Results for point defects in crystals that contain niobium: change in volume per atom and distance to the site's neighbours

Here the calculated change in volume per atom and distance to the site's neighbours are shown for 9 point defects in crystals that contain niobium. The values come from r2SCAN calculations carried out in VASP.

| crystal | crystal structure | defect | change in volume (%) | mean distance to neighbours (Å) |
|---|---|---|---|---|
| TaNbAl12Mo2 | Pmmm | V-doped, cell of 32 atoms | -0.4 | 2.760 |
| Li2TaNbO6 | R3 | Mn-doped, cell of 40 atoms | 1.7 | 2.187 |
| Zr2TaNbN4 | Pmm2 | 25% Sc | -0.8 | 2.272 |
| TiNbAl2Ru4 | R-3m | Sn-doped, cell of 32 atoms | 1.3 | 2.702 |
| ZrNbN2 | Pmma | 25% O | 0.5 | 2.294 |
| Ta2NbC3 | P-6m2 | O-doped, cell of 36 atoms | -0.2 | 2.204 |
| TaNbP2 | Imm2 | Zr-doped, cell of 36 atoms | 0.9 | 2.590 |
| NbRu3 | Cu3Au type | 8.33% Co | -1.5 | 2.700 |
| Nb2AsP | Pc | Hf-doped, cell of 32 atoms | 0.7 | 2.627 |

Looking at the change in volume per atom column, Mn-doped Li2TaNbO6 comes out on top with 1.7 % and NbRu3 with 8.33% Co at the bottom with -1.5 %. There is no clear connection here between the distance to the site's neighbours and the change in volume per atom. The crystals Zr2TaNbN4 with 25% Sc and ZrNbN2 with 25% O have nearly the same distance to the site's neighbours, 2.272 Å and 2.294 Å, but clearly different values of the change in volume per atom, -0.8 % and 0.5 %.